Formation energy and minimum direct gap in crystals that contain silicon

This table covers 16 crystals that contain silicon. Its columns give the formation energy and minimum direct gap. The numbers come from WC calculations run in SIESTA 5.4.2.

```
crystal,formation energy (eV/atom),minimum direct gap (eV)
Si7Ge9 (Pm),0.0223,0.228
SiGe (R-3m),0.0174,0.414
Si3As4 (P-43m),-0.0222,0.589
ZnSiS3 (R3c),-0.6485,0.672
Si7Ge (P3m1),0.0181,0.774
ZnCdSiO4 (Imma),-1.7859,1.114
TiSiC2 (P6_3mc),-0.1130,1.187
HfSiC2 (P3m1),-0.1013,1.300
ZnGa6SiN8 (Pm),-0.8138,1.683
Si2GeSnO8 (Cmm2),-2.1848,1.862
In2SiGeO7 (Cm),-2.0469,2.413
Si2SnO6 (C2),-2.1897,3.264
HfSiO4 (I-4m2),-3.0347,4.006
ZnSiO3 (R-3),-2.3888,4.272
Si2GeO6 (C222),-2.2524,4.401
SiO2 (rutile),-2.8315,5.191
```

The formation energy and the minimum direct gap tend to move in opposite directions. Where the formation energy is higher, the minimum direct gap is usually smaller. A few crystals may not follow this. Here is one exception. The formation energy of Si7Ge is 0.0181 eV/atom, and that of Si3As4 is −0.0222 eV/atom. So Si7Ge has the higher formation energy. But the minimum direct gap of Si7Ge is larger: 0.774 eV, compared with 0.589 eV for Si3As4. The minimum direct gap is largest for SiO2. Its value is 5.191 eV. The minimum direct gap is smallest for Si7Ge9. Its value is 0.228 eV. The table contains 8 crystals that contain oxygen. For these, the mean minimum direct gap comes to 3.315 eV. For all others it comes to 0.856 eV.